Calculated values of density of states near the Fermi level and volume per atom across crystals of space group R3m

We compute the density of states near the Fermi level and volume per atom of 19 crystals of space group R3m with PBE, using VASP, and collect the results in the table below. We obtain the mean atomic mass from the chemical formula, not from the calculations.

```
crystal    DOS within 0.2 eV of the Fermi level (states/eV per atom)  mean atomic mass (u)  volume per atom (Å³)
InBAs2                                                         0.116                 68.87                  21.3
In3B2Sb4P                                                      0.143                 88.41                  26.8
Hg2BiBr                                                        0.186                172.52                  40.1
InBAsP                                                         0.228                 57.88                  19.6
Ge3N2                                                          0.252                 49.18                  14.1
LuYBiP                                                         0.268                125.96                  26.0
LuAuPF                                                         0.289                105.48                  17.2
BSbP2                                                          0.300                 48.63                  19.4
BeCdTeSe                                                       0.300                 82.00                  21.4
HfTiCN                                                         0.311                 63.09                  11.1
TiTaC2                                                         0.358                 63.21                  13.7
Ti4VCN4                                                        0.477                 31.04                   9.5
VWCO                                                           0.492                 65.70                  10.6
ZnSnBiSb                                                       0.498                128.71                  28.3
SnPbBiSb                                                       0.534                164.16                  34.7
RuPbO3                                                         0.545                 71.25                  12.8
NiCu2Ag                                                        0.571                 73.41                  13.2
TiRuCN                                                         0.667                 43.74                  10.2
Cs2Ba3Sr3                                                      1.668                117.58                  67.0
```

The table spans volume per atom values between 9.5 Å³, for Ti4VCN4, and 67.0 Å³, for Cs2Ba3Sr3. A higher mean atomic mass mostly goes with a larger volume per atom in this set.

Compared with BSbP2, VWCO has a higher mean atomic mass (65.70 u against 48.63 u), yet a smaller volume per atom (10.6 Å³ against 19.4 Å³), contrary to the trend. For the 5 entries that contain carbon, the average volume per atom comes to 11.0 Å³, while the remaining entries average 25.9 Å³.